The data cover 10 crystals that contain germanium. Their density and c/a ratio were computed in the unnamed code at the PBE level. Unlike the other columns, the mean atomic mass is fixed by the formula.

| crystal | structure | density (g/cm³) | mean atomic mass (u) | c/a |
|---|---|---|---|---|
| MoGe2 | I4/mmm | 8.68 | 80.4 | 2.484 |
| Co5Ge7 | I4mm | 7.87 | 66.9 | 0.760 |
| Ge2Sb2Te5 | P-3m1 | 6.06 | 114.1 | 4.107 |
| GeO2 | rutile | 5.94 | 34.9 | 0.647 |
| GeTe | R3m | 5.90 | 100.1 | 2.584 |
| CdGeAs2 | chalcopyrite | 5.29 | 83.7 | 1.900 |
| Ge3N4 | P6_3/m | 5.10 | 39.1 | 0.383 |
| ZnCu2GeS4 | I-4 | 4.27 | 49.2 | 1.987 |
| ZnGeP2 | chalcopyrite | 4.05 | 50.0 | 1.972 |
| GeO2 | P3_121 | 4.02 | 34.9 | 1.132 |

The mean atomic mass mostly rises with the c/a ratio. Crystals with a larger c/a ratio usually show a higher mean atomic mass. Against the trend, the mean atomic mass of ZnCu2GeS4 is lower than that of Co5Ge7, at 49.2 u against 66.9 u. This holds although the c/a ratio of ZnCu2GeS4 is larger, at 1.987 against 0.760. Among these crystals, the c/a ratio is largest for Ge2Sb2Te5 (4.107). It is smallest for Ge3N4 (0.383).